The net spin moment per atom, degree of spin polarisation near the Fermi level and volume per atom of crystals of space group P4/mmm that contain platinum

Below are the net spin moment per atom, degree of spin polarisation near the Fermi level and volume per atom of 9 crystals of space group P4/mmm that contain platinum. None of these numbers comes from experiment. They were all calculated in VASP at the PBEsol level.

| crystal | net moment per atom (μB) | degree of spin polarisation (%) | volume per atom (Å³) |
|---|---|---|---|
| Fe2Ni5Pt | 1.17 | 60.1 | 11.28 |
| FeCoNiPt | 1.38 | 58.5 | 11.97 |
| FeNi3Pt2 | 0.86 | 53.1 | 12.25 |
| CoNi2Pt3 | 0.70 | 48.7 | 12.86 |
| Fe5Ni3Pt2 | 1.60 | 48.0 | 11.91 |
| Cd6PtRuC2 | 0.10 | 37.1 | 17.05 |
| FePt2Mo | 0.82 | 27.1 | 14.15 |
| MnPd6Pt | 0.55 | 12.5 | 14.48 |
| ZnNiPt2 | 0.09 | 0.5 | 13.36 |

Which crystal has the largest volume per atom? It is Cd6PtRuC2, at 17.05 Å³. The smallest belongs to Fe2Ni5Pt, at 11.28 Å³. Now compare net spin moment per atom and volume per atom. Crystals with a larger net spin moment per atom mostly have a smaller volume per atom. This is a tendency, not a strict rule. Not every pair follows the trend. For MnPd6Pt the net spin moment per atom is 0.55 μB and the volume per atom is 14.48 Å³. For ZnNiPt2 they are 0.09 μB and 13.36 Å³. So MnPd6Pt has the larger net spin moment per atom, but its volume per atom is larger. Now group the crystals. Take the 6 that contain nickel. Their volume per atom averages 12.27 Å³. For the rest, the average is 15.23 Å³.